# Effective electron mass, Debye temperature, bulk modulus and band gap computed for a set of crystals that contain rubidium

This table holds the effective electron mass, Debye temperature, bulk modulus and band gap for 12 crystals that contain rubidium. None of it is measured: the numbers were computed with r2SCAN, using VASP 6.6.1.

```
crystal                     electron mass (mₑ)  elastic Debye temperature (K)  bulk modulus (GPa)  band gap (eV)
CsRbPtI6 (F-43m)                           0.4                            101                  11            0.7
RbClO3 (R3m)                               1.2                            249                  22            5.7
RbBrO3 (R3m)                               0.7                            244                  23            4.3
Rb2TaNbO6 (Fm-3m)                          0.4                            617                 198            2.1
Rb2PtCl6 (Fm-3m)                           0.7                            168                  16            2.1
CsRbCd2Br6 (Fm-3m)                         0.2                            180                  30            1.4
Rb2SnCl6 (Fm-3m)                           0.5                            172                  15            3.1
RbMgBi (P4/nmm)                            0.1                            161                  20            0.8
Rb2PtI6 (Fm-3m)                            0.4                            104                  12            0.6
Rb2Se (antifluorite)                       0.3                            137                  15            2.2
Rb2KAlF6 (Fm-3m)                           0.5                            327                  47            7.6
RbCdBr3 (cubic perovskite)                 0.2                            180                  29            1.5
```

There is a rough trend in the table: a higher Debye temperature mostly comes with a higher bulk modulus. An exception to watch for is RbClO3. Its Debye temperature of 249 K is above the 180 K of CsRbCd2Br6, and still its bulk modulus (22 GPa) is lower than that of CsRbCd2Br6 (30 GPa). Averaged over the 3 crystals that contain oxygen, the bulk modulus is 81 GPa, compared with 22 GPa for the remaining ones.